**Results for single layers: electron affinity, ionisation energy and band gap**

The following table holds 7 single layers together with their electron affinity, ionisation energy and band gap, all calculated by me with revTPSS in VASP 6.6.1. I took the crystal structures from earlier relaxations with r2SCAN.

| crystal | electron affinity (eV) | ionisation energy (eV) | band gap (eV) |
|---|---|---|---|
| CaMg2Cl6 | 2.48 | 8.322 | 5.8 |
| CaMg4ZnCl12 | 2.97 | 8.152 | 5.2 |
| AlSe | 3.19 | 5.389 | 2.2 |
| Al2TeSe | 3.29 | 5.355 | 2.1 |
| Zn3CoBr8 | 5.40 | 6.622 | 1.2 |
| FeCl3 | 6.44 | 7.401 | 1.0 |
| ZrSeS | 5.28 | 6.001 | 0.7 |

The electron affinity and the band gap tend to move in opposite directions: where the electron affinity is larger, the band gap is mostly smaller. Not every pair follows this. For Zn3CoBr8 the electron affinity is 5.40 eV and for ZrSeS it is 5.28 eV, so Zn3CoBr8 has the larger electron affinity, yet the band gap of Zn3CoBr8, 1.2 eV, is larger than that of ZrSeS, 0.7 eV.